The following table gives calculated values for the volume per atom, density and net spin moment per atom of 9 crystals that contain cobalt. The calculations were carried out in GPAW with PBE.

| crystal | structure | volume per atom (Å³) | density (g/cm³) | net moment per atom (μB) |
|---|---|---|---|---|
| Mn2FeCo | P4/mmm | 11.4 | 8.157 | 1.758 |
| Fe3Co2Ni | Cmmm | 11.6 | 8.222 | 2.071 |
| Co5Pd | P-6m2 | 11.8 | 9.401 | 1.454 |
| Co3Pd | C2/m | 12.2 | 9.624 | 1.392 |
| FeCo2Pd | P4mm | 12.4 | 9.349 | 1.634 |
| TiTaNb2Co8 | P3m1 | 12.6 | 9.706 | 0.343 |
| HfAl3Co4 | Im-3m | 12.8 | 8.022 | 0.113 |
| Co2NiSn2S2 | C2/m | 16.1 | 7.030 | 0.233 |
| Zr3CoPd2Ge3 | Amm2 | 16.8 | 8.381 | 0.046 |

There is a general tendency for the net spin moment per atom to be smaller where the volume per atom is larger. The tendency does not hold for every pair. Compare Fe3Co2Ni and Mn2FeCo: Fe3Co2Ni has the larger volume per atom (11.6 Å³ against 11.4 Å³), while its net spin moment per atom is larger (2.071 μB against 1.758 μB). Among these crystals, the net spin moment per atom is largest for Fe3Co2Ni and smallest for Zr3CoPd2Ge3, with values of 2.071 μB and 0.046 μB respectively.